**Table of maximum atomic spin moment and maximum gap near the Fermi level for point defects in crystals that contain oxygen**

Below are the maximum atomic spin moment and maximum gap near the Fermi level of 9 point defects in crystals that contain oxygen. Every value was computed with PBE using CP2K 2026.2. Structures were not relaxed in these runs but taken from a prior relaxation with PBEsol.

| crystal | crystal structure | defect | max. spin moment of an atom (μB) | max. gap near the Fermi level (eV) |
|---|---|---|---|---|
| VSeO4 | P2_1/c | 3.12% Cl | 1.288 | 0.261 |
| TiSiO4 | P2 | Sb-doped, cell of 36 atoms | 0.525 | 1.917 |
| MgTiO3 | R-3 | 4.17% N | 0.864 | 2.042 |
| TiO2 | P4_2/mnm | Ti vacancy, cell of 23 atoms | 0.952 | 1.564 |
| MoPO5 | P4/n | P-on-Mo antisite, cell of 28 atoms | 0.968 | 1.905 |
| LuScTa2O8 | P2 | Ta interstitial, cell of 25 atoms | 0.478 | 2.674 |
| SiO2 | Ima2 | 4.17% N | 0.820 | 3.748 |
| Li2TaNbO6 | R3 | F interstitial, cell of 41 atoms | 0.153 | 3.220 |
| CaMg4O5 | R-3m | 6.67% P | 0.684 | 2.618 |

The maximum atomic spin moment is largest for VSeO4 with 3.12% Cl and smallest for the F interstitial in Li2TaNbO6, at 1.288 μB and 0.153 μB respectively. There is a general tendency here: where the maximum atomic spin moment is larger, the maximum gap near the Fermi level is usually smaller. One exception is SiO2 with 4.17% N against Sb-doped TiSiO4: SiO2 with 4.17% N has the larger maximum atomic spin moment (0.820 μB against 0.525 μB), yet its maximum gap near the Fermi level is larger, at 3.748 eV compared with 1.917 eV.